# The maximum gap near the Fermi level and change in volume per atom of point defects in crystals that contain silicon

What follows is a table of 7 point defects in crystals that contain silicon. The maximum gap near the Fermi level and change in volume per atom given for each were calculated in tblite with GFN1-xTB.

| crystal | crystal structure | defect | max. gap near the Fermi level (eV) | change in volume (%) |
|---|---|---|---|---|
| SiGe5 | Imm2 | 20% B | 0.24 | -3.0 |
| Si7SnC8 | R3m | 14.3% P | 0.87 | -1.7 |
| SiGe | R3m | 6.25% P, +0.5% biaxial strain in the (0001) plane | 0.20 | -0.1 |
| Si5SnC6 | P31m | Ge-doped, cell of 36 atoms | 2.86 | 0.4 |
| Si4SnC5 | Cm | Ge-doped, cell of 30 atoms | 1.85 | 0.6 |
| Si5Ge3 | Cm | Al-doped, cell of 32 atoms | 0.20 | 0.6 |
| SiC | R-3m | Ga-doped, cell of 28 atoms | 0.78 | 1.3 |

One looks in vain here for a clear link between the maximum gap near the Fermi level and the change in volume per atom. Of all the crystals in the table, Ga-doped SiC has the largest change in volume per atom, 1.3 %, and SiGe5 with 20% B the smallest, -3.0 %.